# The density of states near the Fermi level, lattice parameter c, mean nearest-neighbour distance and Fermi velocity of crystals of the WC type

This table gives the density of states near the Fermi level, lattice parameter c, mean nearest-neighbour distance and Fermi velocity of 14 crystals of the WC type. The figures were calculated, using r2SCAN within the unnamed code.

\begin{tabular}{lrrrr}
\hline
crystal & DOS within 0.2 eV of the Fermi level (states/eV per atom) & c (Å) & mean nearest-neighbour distance (Å) & mean Fermi velocity (×10⁵ m/s) \\
\hline
InCd & 0.41 & 5.45 & 3.22 & 13.9 \\
ZrHf & 0.76 & 5.10 & 3.16 & 3.7 \\
AgPd & 0.45 & 4.65 & 2.82 & 6.9 \\
TiAl & 1.16 & 4.63 & 2.85 & 3.1 \\
InAg & 0.26 & 4.59 & 2.95 & 12.2 \\
TaCu & 0.60 & 4.58 & 2.77 & 5.0 \\
TiCu & 1.10 & 4.52 & 2.69 & 2.9 \\
RuMo & 0.84 & 4.43 & 2.73 & 5.3 \\
NbRu & 1.14 & 4.39 & 2.75 & 4.1 \\
PtRu & 1.32 & 4.38 & 2.71 & 3.7 \\
RhRu & 1.07 & 4.30 & 2.66 & 4.7 \\
MnCo & 1.27 & 3.91 & 2.41 & 3.2 \\
TiTe & 0.30 & 3.63 & 2.79 & 2.0 \\
SiC & 0.26 & 2.55 & 2.08 & 11.5 \\
\hline
\end{tabular}

Of the crystals listed, InCd has the largest mean nearest-neighbour distance (3.22 Å) and SiC the smallest (2.08 Å). As a general trend, a crystal with a larger lattice parameter c tends to have a larger mean nearest-neighbour distance too. The trend does not hold for TiCu and TiTe. Although the lattice parameter c of TiCu is larger (4.52 Å against 3.63 Å), its mean nearest-neighbour distance of 2.69 Å is smaller than the 2.79 Å of TiTe.